Computed minimum optical phonon frequency, density and maximum zone-centre phonon frequency without LO shift for a set of crystals that contain hafnium

For 7 crystals that contain hafnium, the minimum optical phonon frequency, density and maximum zone-centre phonon frequency without LO shift were calculated with PET-OMat-S, using UPET. The table collects the results.

| crystal | structure | min. optical phonon at Γ (cm⁻¹) | density (g/cm³) | max. phonon at Γ, no LO shift (cm⁻¹) |
|---|---|---|---|---|
| HfTaN2 | P-3m1 | 105 | 13.9 | 462.9 |
| HfTa2Nb2N5 | R-3m | 70 | 11.9 | 525.8 |
| HfAl3Co4 | Im-3m | 137 | 8.1 | 346.3 |
| MgHf | R-3m | 103 | 7.6 | 220.2 |
| BaCaHf2O6 | P4/mmm | −133 | 7.3 | 806.2 |
| HfSi3C4 | P3m1 | 75 | 5.4 | 881.0 |
| HfWO5 | I4mm | −169 | 5.3 | 990.8 |

The density ranges from 5.3 g/cm³ for HfWO5 to 13.9 g/cm³ for HfTaN2. Crystals with a higher maximum zone-centre phonon frequency without LO shift mostly have a lower density. The tendency does not hold for HfTaN2 and MgHf. The maximum zone-centre phonon frequency without LO shift of HfTaN2 is higher (462.9 cm⁻¹ against 220.2 cm⁻¹), but its density is higher (13.9 g/cm³ against 7.6 g/cm³). The table lists imaginary phonon frequencies as negative numbers. Any such value shows that the structure is unstable in this form.